The table below lists density of states near the Fermi level and volume per atom for 11 crystals of space group P6_3/mmc. All values were calculated with PBEsol in VASP 6.6.1.

| crystal | DOS within 0.2 eV of the Fermi level (states/eV per atom) | volume per atom (Å³) |
|---|---|---|
| LiB | 0.14 | 10.69 |
| TaRu3 | 1.27 | 14.33 |
| Zr2S | 0.43 | 19.76 |
| Mg3Sn | 0.45 | 22.07 |
| Sr | 1.28 | 52.09 |
| Mn3Al | 1.56 | 11.46 |
| Ru3Re | 0.69 | 13.59 |
| AgPb3 | 0.44 | 26.59 |
| ZrClF | 1.00 | 22.19 |
| CoSiGe | 0.59 | 14.15 |
| LaTl2 | 0.61 | 28.51 |

Sr shows the largest volume per atom in the table, at 52.09 Å³, while LiB shows the smallest, at 10.69 Å³. In this table, the volume per atom and the density of states near the Fermi level show no clear relation. A similar volume per atom does not mean a similar density of states near the Fermi level: TaRu3 and CoSiGe have 14.33 Å³ and 14.15 Å³, but 1.27 states/eV per atom and 0.59 states/eV per atom.